**Crystals that contain selenium: mean nearest-neighbour distance, Fermi velocity, formation energy and density**

What follows are the calculated mean nearest-neighbour distance, Fermi velocity, formation energy and density of 11 crystals that contain selenium. The method was PBE, and the program was Quantum ESPRESSO.

```json
[
  {"crystal": "ScAgSe2", "structure": "P4/mmm", "mean nearest-neighbour distance (Å)": 2.76, "mean Fermi velocity (×10⁵ m/s)": 5.02, "formation energy (eV/atom)": -0.940, "density (g/cm³)": 5.99},
  {"crystal": "HgSnSe2", "structure": "R-3m", "mean nearest-neighbour distance (Å)": 2.96, "mean Fermi velocity (×10⁵ m/s)": 6.45, "formation energy (eV/atom)": -0.255, "density (g/cm³)": 7.67},
  {"crystal": "TlSe", "structure": "zinc blende", "mean nearest-neighbour distance (Å)": 2.92, "mean Fermi velocity (×10⁵ m/s)": 4.23, "formation energy (eV/atom)": -0.180, "density (g/cm³)": 6.16},
  {"crystal": "TeSe", "structure": "P4/mmm", "mean nearest-neighbour distance (Å)": 3.01, "mean Fermi velocity (×10⁵ m/s)": 14.16, "formation energy (eV/atom)": 0.101, "density (g/cm³)": 6.22},
  {"crystal": "AlAuSe2", "structure": "P3m1", "mean nearest-neighbour distance (Å)": 2.48, "mean Fermi velocity (×10⁵ m/s)": 3.40, "formation energy (eV/atom)": -0.335, "density (g/cm³)": 5.95},
  {"crystal": "ZnPtSe2", "structure": "P-3m1", "mean nearest-neighbour distance (Å)": 2.66, "mean Fermi velocity (×10⁵ m/s)": 5.12, "formation energy (eV/atom)": -0.174, "density (g/cm³)": 8.85},
  {"crystal": "AuSnTeSe", "structure": "R3m", "mean nearest-neighbour distance (Å)": 2.89, "mean Fermi velocity (×10⁵ m/s)": 7.74, "formation energy (eV/atom)": -0.147, "density (g/cm³)": 8.49},
  {"crystal": "Cr2TeSe", "structure": "P-6m2", "mean nearest-neighbour distance (Å)": 2.75, "mean Fermi velocity (×10⁵ m/s)": 3.28, "formation energy (eV/atom)": -0.137, "density (g/cm³)": 6.04},
  {"crystal": "CoPtSeO", "structure": "R3m", "mean nearest-neighbour distance (Å)": 2.07, "mean Fermi velocity (×10⁵ m/s)": 3.26, "formation energy (eV/atom)": -0.293, "density (g/cm³)": 10.23},
  {"crystal": "CdSnTeSe", "structure": "P4/mmm", "mean nearest-neighbour distance (Å)": 3.02, "mean Fermi velocity (×10⁵ m/s)": 6.65, "formation energy (eV/atom)": -0.360, "density (g/cm³)": 6.45},
  {"crystal": "CuBiSe2", "structure": "R3m", "mean nearest-neighbour distance (Å)": 2.57, "mean Fermi velocity (×10⁵ m/s)": 3.32, "formation energy (eV/atom)": -0.108, "density (g/cm³)": 6.46}
]
```

Look down the table, and a pattern appears. A higher Fermi velocity generally goes with a larger mean nearest-neighbour distance. AlAuSe2 and Cr2TeSe go against this tendency. AlAuSe2 has the higher Fermi velocity, 3.40 ×10⁵ m/s against 3.28 ×10⁵ m/s. Yet its mean nearest-neighbour distance is smaller, 2.48 Å against 2.75 Å.

The tendency also breaks down for ZnPtSe2 and TlSe. With 5.12 ×10⁵ m/s, ZnPtSe2 has a higher Fermi velocity than TlSe, which has 4.23 ×10⁵ m/s. Even so, the mean nearest-neighbour distance of ZnPtSe2 is smaller, at 2.66 Å versus 2.92 Å. At the top of the Fermi velocity scale sits TeSe, with 14.16 ×10⁵ m/s. At the bottom sits CoPtSeO, with 3.26 ×10⁵ m/s. PBE tends to overestimate volumes a little. That makes its densities slightly lower than measured ones.